## Calculated Young's modulus and volume per atom for crystals that contain lead

This entry gives Young's modulus and volume per atom for 13 crystals that contain lead. The values come from LDA calculations in SIESTA 5.4.2.

```
crystal	Young's modulus (GPa)	volume per atom (Å³)
Li2InPb (Heusler)	53.50	19.4
SrMo2PbO8 (I-4)	85.49	14.0
SnPbO2 (P4mm)	57.97	17.9
BaPb2P2 (P-3m1)	23.43	28.9
BaPbO3 (Imma)	91.59	15.6
CaPbSe2 (R-3m)	83.22	26.5
Pb4Te3Se (Pm-3m)	75.10	31.7
Mg2Pb (antifluorite)	64.84	26.0
Ba2TiPbO6 (Fm-3m)	239.80	13.8
Pb4TeSe3 (Pm-3m)	77.45	29.5
TiSnPb2O6 (Fm-3m)	179.16	12.6
Cs2CdPbI6 (Fm-3m)	25.36	42.6
Si6SnPb (R3m)	103.08	23.4
```

There is a tendency here. Crystals with a larger volume per atom usually have a lower Young's modulus. CaPbSe2 goes against this: its volume per atom is larger than that of SnPbO2 (26.5 Å³ against 17.9 Å³), yet its Young's modulus is higher (83.22 GPa against 57.97 GPa). A further case runs against the trend. Pb4TeSe3 has a larger volume per atom than Li2InPb (29.5 Å³ and 19.4 Å³). Even so, the Young's modulus of Pb4TeSe3 is higher than that of Li2InPb (77.45 GPa and 53.50 GPa). The Young's modulus of Ba2TiPbO6 is 239.80 GPa, the highest here. The Young's modulus of BaPb2P2 is 23.43 GPa, the lowest here. The mean Young's modulus is 130.80 GPa over the 5 crystals that contain oxygen. Over the others it is 63.25 GPa. SrMo2PbO8 and Ba2TiPbO6 have nearly the same volume per atom, 14.0 Å³ and 13.8 Å³. Their Young's modulus differs clearly: 85.49 GPa for SrMo2PbO8, 239.80 GPa for Ba2TiPbO6.